**Volume per atom and maximum atomic spin moment of crystals of space group Cmcm**

Using VASP 6.6.1 with PBE, we computed the volume per atom and maximum atomic spin moment of 11 crystals of space group Cmcm, and the table reports the results.

| crystal | volume per atom (Å³) | max. spin moment of an atom (μB) |
|---|---|---|
| V3RhB3 | 10.04 | 0.0 |
| CaFeOs2C4 | 10.40 | 0.0 |
| FeNi2 | 11.18 | 2.7 |
| Ni3BAs | 11.25 | 0.0 |
| Ga3Co5SiGe | 12.74 | 0.2 |
| Li2Ga3Ni5 | 12.92 | 0.0 |
| Fe2PdPt | 13.92 | 3.0 |
| Sc2Al9Co3 | 14.95 | 0.0 |
| Ni2SnP2 | 16.75 | 0.0 |
| ZrHfNiGe4 | 17.10 | 0.0 |
| BaMn2Zn3 | 20.55 | 3.4 |

The values of the volume per atom span a range between V3RhB3, at 10.04 Å³, and BaMn2Zn3, at 20.55 Å³. Within this table, the volume per atom and the maximum atomic spin moment show no clear relation. FeNi2 and Ni3BAs have nearly the same volume per atom, 11.18 Å³ and 11.25 Å³, but clearly different maximum atomic spin moments, 2.7 μB and 0.0 μB. It is known that PBE usually gives slightly too large volumes and, as a result, slightly too low densities.